Below are change in volume per atom, maximum gap near the Fermi level and substitution energy for 9 point defects in crystals that contain phosphorus, as obtained from calculations with PBEsol in the unnamed plane-wave code.

| crystal | crystal structure | defect | change in volume (%) | max. gap near the Fermi level (eV) | substitution energy (eV) |
|---|---|---|---|---|---|
| AlGa5P6 | C222 | C-doped, cell of 24 atoms | -4.0 | 1.28 | 2.80 |
| GaP | zinc blende | B-doped, cell of 54 atoms | -1.8 | 1.34 | 1.16 |
| SrCd2AsP | P4mm | Au-doped, cell of 30 atoms | -0.8 | 0.82 | 0.52 |
| Al5As2P3 | I-4m2 | Zn-doped, cell of 50 atoms | -0.1 | 1.21 | 1.40 |
| Ag5PS4Cl2 | Amm2 | Si-doped, cell of 48 atoms | 0.1 | 1.28 | -0.59 |
| Ga5AsP4 | Cm | Ge-doped, cell of 30 atoms | 0.4 | 1.14 | 1.60 |
| Ga5As4P | Cm | Hg-doped, cell of 30 atoms | 1.2 | 0.41 | 1.48 |
| AlGaIn2As2P2 | Cm | Pb-doped, cell of 32 atoms | 1.4 | 0.30 | 1.42 |
| CdP2 | Pna2_1 | Sn-doped, cell of 24 atoms | 3.1 | 0.73 | 1.26 |

Crystals with a larger maximum gap near the Fermi level tend to have a smaller change in volume per atom. The tendency does not hold for Si-doped Ag5PS4Cl2 compared with Au-doped SrCd2AsP. With maximum gap near the Fermi level values of 1.28 eV and 0.82 eV, their changes in volume per atom are 0.1 % and -0.8 %, so the change in volume per atom of Si-doped Ag5PS4Cl2 is larger. Of all entries, Sn-doped CdP2 shows the largest change in volume per atom (3.1 %) and C-doped AlGa5P6 the smallest (-4.0 %).